A table of distance to the site's neighbours, change in volume per atom and substitution energy for tellurium-doped crystals that contain antimony

The table below lists the distance to the site's neighbours, change in volume per atom and substitution energy of 8 tellurium-doped crystals that contain antimony, all calculated with PBEsol in VASP 6.6.1.

| crystal | crystal structure | defect | mean distance to neighbours (Å) | change in volume (%) | substitution energy (eV) |
|---|---|---|---|---|---|
| SrAg4SbAs | R3m | Te-doped, cell of 28 atoms | 2.866 | 1.6 | -0.05 |
| In4SbAsP2 | P-42m | Te-doped, cell of 32 atoms | 2.864 | 0.9 | 0.03 |
| ZnSb | Pbca | Te-doped, cell of 32 atoms | 2.826 | 0.4 | 0.19 |
| Al4SbAs2P | Pm | Te-doped, cell of 32 atoms | 2.705 | 0.1 | 0.28 |
| AlGaInSb3 | Pmm2 | Te-doped, cell of 24 atoms | 2.760 | 1.2 | 0.31 |
| Al3Ga3Sb2P4 | Pmm2 | Te-doped, cell of 24 atoms | 2.711 | 0.1 | 0.39 |
| Ga2SbP | P-4m2 | Te-doped, cell of 32 atoms | 2.754 | 3.2 | 0.53 |
| Al2SbAs | P-4m2 | Te-doped, cell of 32 atoms | 2.751 | 1.4 | 0.88 |

Of all the entries, Te-doped SrAg4SbAs reaches the largest distance to the site's neighbours and Te-doped Al4SbAs2P the smallest distance to the site's neighbours, at 2.866 Å and 2.705 Å respectively. In most cases, a crystal with a larger distance to the site's neighbours has a lower substitution energy.

Compared with Te-doped Al4SbAs2P, Te-doped Ga2SbP has the larger distance to the site's neighbours (2.754 Å against 2.705 Å). Even so, its substitution energy is higher: 0.53 eV against 0.28 eV. Averaged over the 4 crystals that contain aluminium, the distance to the site's neighbours is 2.732 Å. For the remaining crystals the mean is 2.828 Å.

All defects considered here are neutral. Their energies refer to atoms exchanged with the pure elements.